## Crystals of space group Pm that contain tin compared by band gaps

Here we compare band gaps for 9 crystals of space group Pm that contain tin. The values come from calculations with RPBE, run in GPAW. Structure relaxation was done separately, with PBEsol. The formula fixes the mean atomic mass. It is not an output of the calculations.

```
crystal     band gap (eV)  mean atomic mass (u)
Si10GeSn              0.3                    39
Si6SnC                0.0                    37
Si5Ge5SnC             0.0                    53
Ge5SnN8               1.7                    42
CrSnO5                0.5                    36
Si5Sn                 0.3                    43
Si2GeSn3N8            1.3                    43
GeSnPb3C3             0.0                   106
MoSnO5                0.6                    42
```

Of the crystals listed, 3 contain carbon. On average their band gap is 0.0 eV, against 0.8 eV for the rest. In this table, band gap and mean atomic mass show no clear relation.